Net spin moments per atom for a set of crystals that contain nickel

The table lists the net spin moments per atom of 7 crystals that contain nickel, calculated with r2SCAN+rVV10 in VASP 6.6.1. The crystal structures had been relaxed with PBEsol beforehand. Mean atomic masses are obtained from the formulas, independently of any calculation.

```
crystal    structure  net moment per atom (μB)  mean atomic mass (u)
MnFeNiPt        Pmmm                       0.0                 91.14
Fe6CoNiB8         Pm                       0.5                 33.70
Ni2PdPt2        Imm2                       0.6                122.79
FeNi2Au         R-3m                       1.1                 92.55
FeCoNi5Pd     P4/mmm                       1.2                 64.33
Co9Ni2Pt      P4/mmm                       1.5                 70.24
MnCoNiPt        P4mm                       1.7                 91.91
```

- The largest net spin moment per atom belongs to MnCoNiPt (1.7 μB), the smallest net spin moment per atom to MnFeNiPt (0.0 μB).
- The net spin moment per atom does not follow the mean atomic mass in any evident way in this table.
- Of the crystals in the table, 4 contain cobalt. Their mean net spin moment per atom is 1.2 μB, against 0.6 μB for the remaining ones.
- Compare MnFeNiPt and MnCoNiPt: mean atomic mass 91.14 u and 91.91 u, net spin moment per atom 0.0 μB and 1.7 μB. The first pair is close, the second is not.

The calculations leave open whether each of these crystals can be made. Some have so far only been described on paper.